### Minimum direct gap and effective electron mass computed for a set of crystals of four elements

Below are calculated minimum direct gap and effective electron mass for 17 crystals of four elements. The method throughout is PBE, and the code is SIESTA. The atomic positions and cell shapes used here were obtained earlier with PBEsol. Keep in mind that the mean atomic mass is fixed by the formula and is not an output of the calculations.

```
crystal,structure,mean atomic mass (u),minimum direct gap (eV),electron mass (mₑ)
SrTi2PbO6,I-42m,48.65,2.001,0.617
La2ZrPbO6,P2_1/c,67.22,1.117,0.717
ScAlInN3,P3m1,38.13,2.284,0.532
Li4ScNbN4,P2/m,22.16,0.999,0.579
Na6LiAgS4,C2/m,31.75,2.718,0.355
LaAl2SbO6,R32,41.06,1.861,0.289
Ba2ZrHfO6,P4/mmm,64.04,3.475,0.486
Al4GaBN6,P3m1,22.71,3.679,0.338
La2ScAlO6,I4/m,44.58,3.540,0.682
TaNbAl2O8,Cm,37.98,3.841,1.415
LiLu4AlS8,F-43m,70.73,1.041,0.378
KLaHf2O6,P4/mmm,63.10,3.655,0.561
ZrHfGe2O8,I-4,45.25,4.123,0.845
Ca2ZrSnO6,Amm2,38.61,3.271,0.411
YAlSi2O7,C2,25.82,5.011,0.506
Ba3Nb2PbO9,P-3m1,63.27,2.178,1.297
CaHf2PbO6,P4/mmm,70.03,3.495,0.627
```

As far as this table goes, the minimum direct gap and the mean atomic mass are not related in any obvious way. Al4GaBN6 and KLaHf2O6 have nearly the same minimum direct gap, 3.679 eV and 3.655 eV, but clearly different values of the mean atomic mass, 22.71 u and 63.10 u.